The table below lists the calculated electron affinity and minimum direct gap of 17 films that contain strontium, obtained with HSE06@PBE in GPAW 26.7.0. Before these calculations, all structures were relaxed with a different method, r2SCAN.

```json
[
  {"crystal": "SrGaSiH(11-20)", "crystal structure": "P3m1", "film": "6.3 Å", "electron affinity (eV)": 3.7, "minimum direct gap (eV)": 0.981},
  {"crystal": "Sr4MgZnN4(100)", "crystal structure": "Cmmm", "film": "5.4 Å", "electron affinity (eV)": 2.6, "minimum direct gap (eV)": 1.151},
  {"crystal": "Sr3As4(010)", "crystal structure": "Fdd2", "film": "13.3 Å", "electron affinity (eV)": 2.5, "minimum direct gap (eV)": 1.321},
  {"crystal": "SrZn2N2(11-20)", "crystal structure": "P-3m1", "film": "3.6 Å", "electron affinity (eV)": 2.5, "minimum direct gap (eV)": 1.387},
  {"crystal": "SrMgSe2(110)", "crystal structure": "P4/mmm", "film": "14.8 Å", "electron affinity (eV)": 3.2, "minimum direct gap (eV)": 1.844},
  {"crystal": "SrSnS2(010)", "crystal structure": "P2_1/c", "film": "17.5 Å", "electron affinity (eV)": 2.1, "minimum direct gap (eV)": 2.213},
  {"crystal": "SrAgSF(100)", "crystal structure": "P4/nmm", "film": "4.0 Å", "electron affinity (eV)": 3.1, "minimum direct gap (eV)": 2.275},
  {"crystal": "SrTe(001)", "crystal structure": "–", "film": "13 Å, Sr at the surface", "electron affinity (eV)": 2.3, "minimum direct gap (eV)": 2.680},
  {"crystal": "Sr2HfSiO6(110)", "crystal structure": "Fm-3m", "film": "5.5 Å", "electron affinity (eV)": 2.9, "minimum direct gap (eV)": 3.037},
  {"crystal": "SrCaOsH6(110)", "crystal structure": "F-43m", "film": "5.2 Å", "electron affinity (eV)": 1.5, "minimum direct gap (eV)": 3.158},
  {"crystal": "SrS(110)", "crystal structure": "rock salt", "film": "4.2 Å", "electron affinity (eV)": 1.8, "minimum direct gap (eV)": 3.550},
  {"crystal": "SrC2(110)", "crystal structure": "I4/mmm", "film": "5.8 Å", "electron affinity (eV)": 2.3, "minimum direct gap (eV)": 3.810},
  {"crystal": "SrH2(001)", "crystal structure": "Pnma", "film": "7.2 Å", "electron affinity (eV)": 1.1, "minimum direct gap (eV)": 4.052},
  {"crystal": "SrHBr(100)", "crystal structure": "P4/nmm", "film": "12.5 Å", "electron affinity (eV)": 1.2, "minimum direct gap (eV)": 4.725},
  {"crystal": "SrZrO3(001)", "crystal structure": "Pnma", "film": "5.8 Å", "electron affinity (eV)": 1.7, "minimum direct gap (eV)": 4.856},
  {"crystal": "BaSrF4(100)", "crystal structure": "P4/nmm", "film": "8.4 Å", "electron affinity (eV)": 0.8, "minimum direct gap (eV)": 7.432},
  {"crystal": "SrF2(111)", "crystal structure": "fluorite", "film": "16.6 Å", "electron affinity (eV)": 1.0, "minimum direct gap (eV)": 8.513}
]
```

Next, set electron affinity against minimum direct gap. On the whole, the crystals with a larger electron affinity are those with a smaller minimum direct gap. Compare SrAgSF(100) with Sr3As4(010). With 3.1 eV against 2.5 eV, SrAgSF(100) has the larger electron affinity, and still its minimum direct gap is larger: 2.275 eV against 1.321 eV. At the top of the range stands SrGaSiH(11-20), with an electron affinity of 3.7 eV. At the bottom stands BaSrF4(100), with 0.8 eV.